The table below lists the maximum zone-centre phonon frequency without LO shift and Debye temperature of 8 crystals of space group Pmn2_1, all of which were calculated with MACE-MPA-0 in MACE.

```
crystal   max. phonon at Γ, no LO shift (cm⁻¹)  elastic Debye temperature (K)
FeTeSe                                  241.53                          368.8
CoRuSiGe                                405.32                          455.8
CoPtGe2                                 260.78                          315.4
PdPtSiGe                                339.59                          291.0
Zr2SiPb                                 318.29                          275.1
TiWO5                                   879.82                          462.6
ZrRuN                                   348.65                          333.4
Co2W2BP                                 518.06                          486.1
```

Crystals with a higher maximum zone-centre phonon frequency without LO shift tend to have a higher Debye temperature as well, although this is a general tendency and not a strict rule. PdPtSiGe does not follow this trend, however: its maximum zone-centre phonon frequency without LO shift is higher than that of FeTeSe (339.59 cm⁻¹ against 241.53 cm⁻¹), yet its Debye temperature, 291.0 K, is lower than the 368.8 K of FeTeSe. Of all the crystals in the table, Co2W2BP has the highest Debye temperature at 486.1 K, while Zr2SiPb has the lowest Debye temperature at 275.1 K.